Listed here are 10 point defects in crystals that contain tin together with their change in volume per atom and density of states near the Fermi level, each obtained from a PBE calculation in VASP.

| crystal | crystal structure | defect | change in volume (%) | DOS within 0.4 eV of the Fermi level (states/eV per atom) |
|---|---|---|---|---|
| Sn | I4_1/amd | 12.5% Al | −4.334 | 0.499 |
| InAg5Sn2 | Pmm2 | 25% Ga | −2.236 | 0.309 |
| ScSn2 | I4_1/amd | 25% Hf | −0.813 | 0.446 |
| ZnPtSn2 | P-3m1 | Fe-doped, cell of 36 atoms | −0.721 | 0.483 |
| SiGe2Sn | P3m1 | In-doped, cell of 36 atoms | −0.285 | 0.130 |
| Si2Ge2Sn | R3m | 8.33% Ga | −0.210 | 0.101 |
| GaPt6Sn | P4/mmm | In-doped, cell of 32 atoms | −0.155 | 0.505 |
| Ti2SnC | P6_3/mmc | Sb-doped, cell of 32 atoms | −0.027 | 0.506 |
| Cd2SnSe3 | P-3m1 | Sb-doped, cell of 24 atoms | 0.023 | 0.135 |
| Si2GeSn | P3m1 | Bi-doped, cell of 36 atoms | 0.917 | 0.149 |

Whatever the change in volume per atom, the density of states near the Fermi level varies without any evident dependence on it in this set. At 0.917 %, the change in volume per atom of Bi-doped Si2GeSn is the largest listed, whereas that of Sn with 12.5% Al, at −4.334 %, is the smallest. A mean change in volume per atom of 0.141 % is found for the 3 crystals that contain germanium, compared with −1.180 % for all other entries.